# Films with (010) faces: ionisation energy and electron affinity

The following table reports calculated ionisation energy and electron affinity for 7 films with (010) faces. The calculations were made with PBE, and CP2K 2026.2 was used throughout. All structures used here were first relaxed with PBEsol.

| crystal | crystal structure | film | ionisation energy (eV) | electron affinity (eV) |
|---|---|---|---|---|
| YSc2In2N5(010) | Immm | 4.7 Å | 3.99 | 2.989 |
| MgZnO2(010) | C2/m | 4.5 Å | 4.45 | 4.364 |
| LiTa2AgTe6(010) | C2/m | 5.5 Å | 4.45 | 4.338 |
| RuTe2(010) | Pnnm | 16.0 Å | 4.49 | 4.474 |
| SiGe(010) | Imm2 | 5.9 Å, H-capped | 4.73 | 3.248 |
| Ga2AsP(010) | Cm | 5.9 Å | 5.46 | 4.510 |
| Au2O3(010) | Fdd2 | 6.4 Å | 6.56 | 6.429 |

- The ionisation energy generally increases with the electron affinity. Where the electron affinity is larger, the ionisation energy is for the most part higher too.
- An exception is found in MgZnO2(010) and SiGe(010). The electron affinity of MgZnO2(010) is larger (4.364 eV against 3.248 eV), but its ionisation energy, at 4.45 eV, is lower than that of SiGe(010), at 4.73 eV.
- Of the crystals in the table, Au2O3(010) has the highest ionisation energy, at 6.56 eV, and YSc2In2N5(010) the lowest, at 3.99 eV.